## Survey of maximum zone-centre phonon frequency without LO shift, minimum optical phonon frequency and mean nearest-neighbour distance across crystals that contain zirconium

The following 16 crystals that contain zirconium were calculated with PET-OMAD-S. The program was UPET 0.3.1. The table shows their maximum zone-centre phonon frequency without LO shift, minimum optical phonon frequency and mean nearest-neighbour distance.

```
crystal	structure	max. phonon at Γ, no LO shift (cm⁻¹)	min. optical phonon at Γ (cm⁻¹)	mean nearest-neighbour distance (Å)
SrZrB4C4	P4/m	1342	142.1	1.7486
Zr3N	R-3c	517	110.9	2.2462
ZrHf3P3C	Amm2	504	82.0	2.4403
Zr2TiTaSi4	Pmm2	382	-68.6	2.6256
ZrMoCN	R3m	632	164.3	2.1984
ZrHfSiN3	I4mm	665	-364.7	2.0295
ZrTi5N6	C2/m	618	160.6	2.0813
ZrHfPd2Si4	Pm	427	72.4	2.5065
ZrTi2PbS6	P4/mmm	421	-221.6	2.5021
ZrHf3Ta2N6	C2	650	116.5	2.2039
ZrNb3CN3	Amm2	706	71.9	2.1683
ZrTiC2	P-6m2	628	249.1	1.9859
ZrWSi2	Pmmm	432	-152.5	2.6203
ScZrGa2Ge2	Amm2	271	103.3	2.7769
ZrPd2	I4/mmm	179	129.4	2.7899
ZrWH2O6	R-3	1290	-1409.7	1.5611
```

The minimum optical phonon frequency spans a range from -1409.7 cm⁻¹ for ZrWH2O6 to 249.1 cm⁻¹ for ZrTiC2. For these crystals, the minimum optical phonon frequency and the mean nearest-neighbour distance appear to be unrelated. By convention, imaginary phonon frequencies appear in the table with a negative sign. Such a frequency means that this form of the structure is not stable.